For 10 point defects in crystals that contain indium, the maximum shift of a host atom, defect formation energy and outward shift of the neighbours were calculated with SevenNet-0 in SevenNet. The values are given below.

```
crystal     crystal structure                                            defect  max. shift of a host atom (Å)  defect formation energy (eV)  mean outward shift of neighbours (Å)
Al2In5N7                   C2        In vacancy (site 1 of 3), cell of 27 atoms                          0.193                         5.920                                 0.167
InN                 rock salt                      In vacancy, cell of 31 atoms                          0.152                        -0.289                                 0.152
Al5InAs3P3                 Cm  Al-on-P antisite (site 1 of 3), cell of 24 atoms                          0.234                         2.383                                 0.127
GaInSb2                   R3m               Sb-on-In antisite, cell of 28 atoms                          0.128                         0.674                                 0.069
Na3In2Ag                Fd-3m               Na-on-In antisite, cell of 24 atoms                          0.162                         0.508                                 0.067
ScInN2                   R-3m               Sc-on-In antisite, cell of 32 atoms                          0.057                        -4.439                                -0.034
InB2AsP2                I-4m2                 B-on-P antisite, cell of 30 atoms                          0.501                         1.408                                -0.119
AlGaIn2O6               P-6m2               Ga-on-In antisite, cell of 30 atoms                          0.137                        -0.398                                -0.132
InAgS2                  I-42d                      In vacancy, cell of 31 atoms                          0.358                         3.879                                -0.239
Al3In2P5                  R3m        Al vacancy (site 1 of 3), cell of 29 atoms                          2.230                         2.740                                -0.653
```

The defect formation energy and the maximum shift of a host atom tend to increase together. Against the tendency, the maximum shift of a host atom of the In vacancy in Al2In5N7 is smaller than that of the B-on-P antisite in InB2AsP2 (0.193 Å against 0.501 Å), although the In vacancy in Al2In5N7 has the higher defect formation energy (5.920 eV against 1.408 eV). The Sb-on-In antisite in GaInSb2 and the In vacancy in InN likewise depart from the tendency. The defect formation energy of the Sb-on-In antisite in GaInSb2 is higher (0.674 eV against -0.289 eV), but its maximum shift of a host atom, at 0.128 Å, is smaller than the 0.152 Å of the In vacancy in InN. Averaged over the 3 crystals that contain phosphorus, the maximum shift of a host atom is 0.988 Å. Over the remaining crystals it is 0.170 Å. Defect energies are given for neutral defects, with atoms exchanged with the pure elements.